# Crystals that contain gallium: minimum direct gaps

For 13 crystals that contain gallium we calculated the minimum direct gaps with PBEsol, running Quantum ESPRESSO 7.5, and the results are summarised below. Relaxation of the structures had been done with PBE ahead of these runs. The mean atomic mass is not a calculated result but follows from the formula.

```
crystal           mean atomic mass (u)  minimum direct gap (eV)
BaLaGaO4 (I4mm)                  58.57                      3.2
GaIn3P4 (P-43m)                  67.26                      0.5
Al2GaSb3 (P3m1)                  81.49                      0.3
ScAlGa2O6 (R3)                   30.74                      3.9
Al2Ga3P5 (R3m)                   41.80                      1.6
Ga2B3PN4 (Imm2)                  25.89                      0.9
ScGaN2 (P-4m2)                   35.67                      2.6
ScGaN2 (R3m)                     35.67                      2.1
Ga3BSb4N8 (Pm)                   51.19                      0.7
YScGaN3 (P3m1)                   40.93                      1.8
AlGaIn2O6 (R3)                   42.23                      1.9
Ga2In3P5 (I-4m2)                 63.88                      0.6
Ga2AsP (P3m1)                    61.34                      0.6
```

The largest minimum direct gap belongs to ScAlGa2O6 (3.9 eV), the smallest minimum direct gap to Al2GaSb3 (0.3 eV). In most cases a crystal with a larger minimum direct gap has a lower mean atomic mass. Not every pair fits. BaLaGaO4 has a minimum direct gap of 3.2 eV and Ga2B3PN4 one of 0.9 eV, yet the mean atomic mass of BaLaGaO4 (58.57 u) is higher than that of Ga2B3PN4 (25.89 u).